We report the elastic constant C33, effective electron mass and lattice parameter a of 14 crystals of space group I-4m2 that contain selenium. Every value results from a calculation with PBE in VASP.

| crystal | C33 (GPa) | electron mass (mₑ) | a (Å) |
|---|---|---|---|
| Mg2HgTe2Se | 42.88 | 0.09 | 4.5495 |
| Mg5Te2SeS2 | 49.62 | 0.22 | 4.3227 |
| Cd5Te2SeS2 | 52.97 | 0.06 | 4.4415 |
| Cd5TeSe4 | 53.54 | 0.05 | 4.4523 |
| Mg3Se2S | 60.53 | 0.21 | 4.1695 |
| Mg5Se3S2 | 61.46 | 0.22 | 4.1548 |
| ZnCd2Se3 | 64.54 | 0.06 | 4.2625 |
| Zn5Te3Se2 | 67.61 | 0.08 | 4.2559 |
| ScSnSe2I | 68.85 | 0.22 | 4.4909 |
| Zn5Te2SeS2 | 74.65 | 0.10 | 4.1162 |
| Zn5TeSe2S2 | 79.23 | 0.11 | 4.0496 |
| Be2HgTe2Se | 82.51 | 0.10 | 4.0723 |
| Zn4BeSe5 | 89.17 | 0.12 | 3.9659 |
| Be4CdSe5 | 115.13 | 0.25 | 3.7600 |

Of all entries, Be4CdSe5 shows the highest elastic constant C33, at 115.13 GPa, while Mg2HgTe2Se shows the lowest elastic constant C33, at 42.88 GPa. The lattice parameter a and the elastic constant C33 run in opposite directions: where the lattice parameter a is larger, the elastic constant C33 is usually lower. The trend does not hold for ScSnSe2I and Mg3Se2S. Although the lattice parameter a of ScSnSe2I is larger (4.4909 Å against 4.1695 Å), its elastic constant C33 is higher (68.85 GPa against 60.53 GPa). The 3 crystals that contain beryllium have a mean elastic constant C33 of 95.60 GPa, and the remaining ones a mean elastic constant C33 of 61.44 GPa.